Crystals that contain sulfur and their calculated minimum optical phonon frequency and maximum zone-centre phonon frequency without LO shift

The table below lists the minimum optical phonon frequency and maximum zone-centre phonon frequency without LO shift of 18 crystals that contain sulfur. All values were calculated with PET-MAD-S 1.6 in UPET.

| crystal | structure | min. optical phonon at Γ (cm⁻¹) | max. phonon at Γ, no LO shift (cm⁻¹) |
|---|---|---|---|
| LiGaS2 | I-42d | 120 | 377.4 |
| Ge4SeS7 | R3m | 82 | 357.2 |
| MgPbS2 | R-3m | 81 | 266.1 |
| Sn4SeS7 | R3m | 62 | 320.6 |
| GaCd2CuS4 | I-42m | 61 | 327.3 |
| Nb4CS3 | P3m1 | 46 | 609.2 |
| Cd5TeS4 | R-3m | 41 | 277.4 |
| CdGePbS4 | I-4 | 41 | 386.1 |
| PdPt2S3 | Cmc2_1 | 39 | 444.9 |
| HfP2S6 | Fdd2 | 35 | 593.7 |
| Mg6TeSe2S3 | P3m1 | 33 | 396.4 |
| MgHg4S5 | I-4m2 | 19 | 346.2 |
| Au2S | Pn-3m | 19 | 367.6 |
| AlInS3 | P6_3/mmc | -71 | 455.3 |
| CdZnS2 | P4/mmm | -79 | 305.6 |
| BaAlS2F | P4/mmm | -128 | 305.8 |
| Hg4SeS3 | Pmmm | -148 | 228.6 |
| PtMoS4 | Imma | -203 | 369.6 |

Of all crystals in the table, LiGaS2 has the highest minimum optical phonon frequency, at 120 cm⁻¹, and PtMoS4 the lowest, at -203 cm⁻¹. The maximum zone-centre phonon frequency without LO shift and the minimum optical phonon frequency show no clear relation in this table. Au2S and PtMoS4 sit almost level in maximum zone-centre phonon frequency without LO shift (367.6 cm⁻¹ and 369.6 cm⁻¹), while their minimum optical phonon frequency values, 19 cm⁻¹ and -203 cm⁻¹, are well apart.

The phonon frequencies are listed in the table below, and any negative entry is to be read as an imaginary frequency. Where such an entry appears, the structure is not stable in the form given.